### Films with (11-20) faces: computed surface energy, work function and density of states near the Fermi level

The following table holds the surface energy, work function and density of states near the Fermi level of 8 films with (11-20) faces. All values come from calculations with PBEsol in GPAW 26.7.0.

| crystal | crystal structure | film | surface energy (J/m²) | work function (eV) | DOS within 0.2 eV of the Fermi level (states/eV per atom) |
|---|---|---|---|---|---|
| HfAs(11-20) | P6_3/mmc | 7.5 Å | 1.61 | 4.186 | 0.5 |
| Lu(11-20) | hcp | 10.4 Å | 1.27 | 3.151 | 1.7 |
| AlB2(11-20) | P6/mmm | 7.5 Å | 2.34 | 4.900 | 0.2 |
| Co2NiMo2Si4(11-20) | P3m1 | 5.6 Å | 2.08 | 4.584 | 0.6 |
| HfTa(11-20) | R-3m | 9.1 Å | 2.06 | 3.440 | 1.3 |
| Re(11-20) | hcp | 12.4 Å | 3.56 | 4.588 | 0.9 |
| CoRh(11-20) | WC type | 9.2 Å | 2.72 | 4.607 | 1.4 |
| Cr2SbTe(11-20) | P-6m2 | 6.0 Å | 1.04 | 4.416 | 0.6 |

In most cases a larger work function comes with a higher surface energy. A case that does not fit is the comparison of AlB2(11-20) (work function 4.900 eV, surface energy 2.34 J/m²) with Re(11-20) (work function 4.588 eV, surface energy 3.56 J/m²), where the larger work function is accompanied by a lower surface energy. Cr2SbTe(11-20) and HfTa(11-20) also depart from the tendency. Cr2SbTe(11-20) has the larger work function of the two, at 4.416 eV against 3.440 eV, yet its surface energy of 1.04 J/m² is lower than the 2.06 J/m² of HfTa(11-20). Re(11-20) gives the highest surface energy, 3.56 J/m². At the other end, Cr2SbTe(11-20) gives 1.04 J/m².